**Results for films that contain silicon: work function and density of states near the Fermi level**

For each of 8 films that contain silicon, the table gives the work function and density of states near the Fermi level as calculated with r2SCAN+SOC in the unnamed plane-wave code. I took the structures from an earlier relaxation with PBEsol.

```
crystal        crystal structure                     film  work function (eV)  DOS within 0.2 eV of the Fermi level (states/eV per atom)
TaSiC2(11-20)                  –  10 Å, Ta at the surface                4.03                                                        0.2
WSi2(001)                 I4/mmm                   15.6 Å                4.63                                                        0.3
W2Si3Ge(010)                Cmmm                   11.9 Å                4.52                                                        0.4
TiTaSi4(010)                Amm2                    7.1 Å                4.72                                                        0.4
WMoSi4(110)                 Imma                    7.8 Å                4.88                                                        0.4
BaSi2(11-20)              P6/mmm                    4.1 Å                3.31                                                        0.4
NiPtSi2(010)              Pmc2_1                   11.6 Å                4.72                                                        0.5
LaSi2(100)              I4_1/amd                    6.4 Å                3.51                                                        0.6
```

In this table, the density of states near the Fermi level and the work function show no clear relation. I split the table into the 3 crystals that contain tungsten and the others. The mean work function is 4.68 eV in the first group and 4.06 eV in the second.